## Bulk modulus and formation energy of crystals that contain lutetium

The table lists bulk modulus and formation energy for 15 crystals that contain lutetium. All values were calculated with r2SCAN in the unnamed code.

```
crystal               bulk modulus (GPa)  formation energy (eV/atom)
LuGaO3 (P6_3cm)                   184.76                       -3.00
LuAl3O6 (R3)                      210.05                       -3.37
LuB2C2 (P4/mbm)                   192.61                       -0.53
LuB2 (P6/mmm)                     182.49                       -0.78
LaLuAl2O6 (P-3m1)                 175.81                       -3.39
LuGaO3 (R3c)                      161.59                       -2.92
Lu3GaO6 (R-3)                     173.16                       -3.41
LuNbSi2O8 (I-4m2)                 220.95                       -3.16
Lu2Si3N4O3 (P-42_1m)              174.41                       -2.29
Lu2Se3 (Immm)                      49.30                       -2.09
Lu2MgHfO6 (R3)                    152.28                       -3.62
Lu3AlO6 (R-3)                     177.19                       -3.71
LuGaIn2O6 (P-6m2)                 171.55                       -2.30
LuAl3 (P6_3/mmc)                   79.84                       -0.43
LuWO4 (Cmmm)                      206.79                       -2.82
```

No clear pattern links the bulk modulus to the formation energy in this set.